The table we put together listed the effective hole mass, band gap and volume per atom of 11 crystals that contain aluminium, all calculated with r2SCAN in VASP 6.6.1.

| crystal | hole mass (mₑ) | band gap (eV) | volume per atom (Å³) |
|---|---|---|---|
| Al3GaInSb5 (Cm) | 0.2 | 1.1 | 30.45 |
| AlGa3InSb4As (Cm) | 0.1 | 0.5 | 28.73 |
| AlIn5As2P4 (P3m1) | 0.2 | 0.9 | 25.68 |
| AlGa3InAs4P (Cm) | 0.3 | 1.0 | 23.29 |
| Sc3AlN4 (Imm2) | 0.4 | 1.3 | 12.60 |
| Y2Sc3AlN6 (Cm) | 0.5 | 0.7 | 12.28 |
| YSc4AlIn2N8 (C2/m) | 0.5 | 1.6 | 11.84 |
| LuAl2CNO (R-3m) | 0.4 | 0.6 | 11.83 |
| AlIn3N4 (C2/m) | 0.8 | 1.1 | 11.64 |
| MgAl2Ga2CdO8 (Imm2) | 2.4 | 3.5 | 10.49 |
| Sc2Al3InN6 (P-3m1) | 0.7 | 1.6 | 10.05 |

On the whole, effective hole mass and band gap moved together here. Where the effective hole mass was larger, the band gap was mostly larger. Y2Sc3AlN6 and Al3GaInSb5 were among the cases that broke the trend. With 0.5 mₑ, Y2Sc3AlN6 had an effective hole mass that was larger than the 0.2 mₑ of Al3GaInSb5, and still its band gap of 0.7 eV was smaller than the 1.1 eV of Al3GaInSb5. For band gap, the range ran from 0.5 eV for AlGa3InSb4As up to 3.5 eV for MgAl2Ga2CdO8.